## Crystals that contain nickel: calculated transverse speed of sound and Poisson's ratio

The transverse speed of sound and Poisson's ratio of 16 crystals that contain nickel were determined by PET-OMat-S calculations in UPET 0.3.1 and are presented below.

| crystal | structure | transverse speed of sound (km/s) | Poisson's ratio |
|---|---|---|---|
| Ni2Rh | CdI2 type | 3.263 | 0.283 |
| Al6Co2NiRu3 | Cmmm | 3.760 | 0.265 |
| Mn2CoNi4Pt | Pmm2 | 2.921 | 0.269 |
| Ni3Au | Pmmm | 2.134 | 0.358 |
| CoNiPCl | P3m1 | 1.850 | 0.378 |
| CoNi7SiGe7 | Cm | 2.581 | 0.335 |
| Ni2SiGe | P2_1 | 2.110 | 0.395 |
| SrNiGe3 | I4mm | 2.378 | 0.292 |
| Ni2Cu3 | C2/m | 2.750 | 0.323 |
| Co2NiMo | Pmm2 | 3.142 | 0.294 |
| Fe2NiPt | P4/mmm | 2.734 | 0.279 |
| FeNiSb | half-Heusler | 1.887 | 0.387 |
| NiCu5Sn2 | Pm | 2.252 | 0.326 |
| FeCoNiCu | Pmm2 | 2.781 | 0.319 |
| MgTi4NiO8 | F-43m | 3.588 | 0.339 |
| Co2Ni2SiGe | Pm | 2.990 | 0.329 |

With some exceptions, the crystals with a higher transverse speed of sound show a lower Poisson's ratio. A counterexample is given by MgTi4NiO8 and SrNiGe3. With a transverse speed of sound of 3.588 km/s, MgTi4NiO8 exceeds SrNiGe3 (2.378 km/s) in this respect, but its Poisson's ratio, 0.339, is higher than the 0.292 found for SrNiGe3.

Similarly, Co2Ni2SiGe and Fe2NiPt depart from the trend: although the transverse speed of sound of Co2Ni2SiGe is higher (2.990 km/s compared with 2.734 km/s), its Poisson's ratio is higher (0.329 versus 0.279). The 3 crystals that contain silicon have a mean Poisson's ratio of 0.353, compared with 0.316 for the remaining entries. The highest Poisson's ratio in the table, 0.395, belongs to Ni2SiGe, and the lowest, 0.265, to Al6Co2NiRu3.